I used the unnamed code with HSE06 to calculate the Fermi velocity, density and mean nearest-neighbour distance for 8 crystals of two elements. The table gives the values I obtained. The mean atomic mass in the table is not a result of my calculations. It follows directly from the formula of each crystal.

\begin{tabular}{lrrrrr}
\hline
crystal & structure & mean atomic mass (u) & mean Fermi velocity (×10⁵ m/s) & density (g/cm³) & mean nearest-neighbour distance (Å) \\
\hline
CoN & zinc blende & 36 & 5.904 & 6.6 & 1.8166 \\
Ni3Si & Cu3Au type & 51 & 1.933 & 8.2 & 2.4474 \\
V2Sn & I4/mmm & 74 & 4.815 & 7.9 & 2.6146 \\
WN & WC type & 99 & 8.402 & 16.4 & 2.1808 \\
AgRu & CsCl type & 104 & 4.334 & 11.5 & 2.6988 \\
AgPd & WC type & 107 & 7.740 & 11.0 & 2.8384 \\
TiIr & Pmma & 120 & 4.942 & 13.3 & 2.6372 \\
TaAu3 & P4/mmm & 193 & 7.602 & 18.4 & 2.8787 \\
\hline
\end{tabular}

As far as I can see, the density tends to be higher where the mean atomic mass is higher, with some exceptions. For AgPd and WN, the relation is reversed. The mean atomic mass of AgPd is higher (107 u against 99 u), but its density is lower (11.0 g/cm³ against 16.4 g/cm³). The lower density of AgPd compared with WN comes from the larger room its atoms take up, 16.2 Å³ per atom against 10.0 Å³. This more than makes up for its heavier atoms, since density is mean atomic mass over volume per atom. Of all the crystals in the table, TaAu3 has the highest density (18.4 g/cm³) and CoN the lowest (6.6 g/cm³).